The mean nearest-neighbour distance, energy above the bulk and minimum direct gap of 9 sheets that contain oxygen are listed below. They were computed with the unnamed plane-wave code, using rVV10.

| crystal | form | mean nearest-neighbour distance (Å) | energy above the bulk (J/m²) | minimum direct gap (eV) |
|---|---|---|---|---|
| SnPb3O4 | 3 layers | 2.2944 | 0.55 | 0.905 |
| MoO3 | 3 layers | 1.7771 | 0.44 | 2.656 |
| MgMn2O8 | 3 layers | 1.6533 | 0.35 | 1.586 |
| Al2Si4O11 | 2 layers | 1.6443 | 0.26 | 4.011 |
| ZnMoO4 | single layer | 1.8538 | 0.43 | 2.996 |
| MgGeSn2O4 | single layer | 2.0541 | 0.44 | 2.437 |
| V2MoO8 | 2 layers | 1.7333 | 0.51 | 1.126 |
| PdN2O6 | 2 layers | 1.3493 | 0.38 | 1.443 |
| PdPtTe4O10 | 2 layers | 1.9468 | 0.91 | 0.483 |

- In most cases, a larger minimum direct gap goes with a lower energy above the bulk.
- The tendency fails for MoO3 and PdN2O6. Of the two, MoO3 has the larger minimum direct gap, with 2.656 eV against 1.443 eV. But the energy above the bulk of MoO3 is higher: 0.44 J/m² against 0.38 J/m².
- Of all crystals in the table, Al2Si4O11 has the largest minimum direct gap, at 4.011 eV. The smallest minimum direct gap belongs to PdPtTe4O10, at 0.483 eV.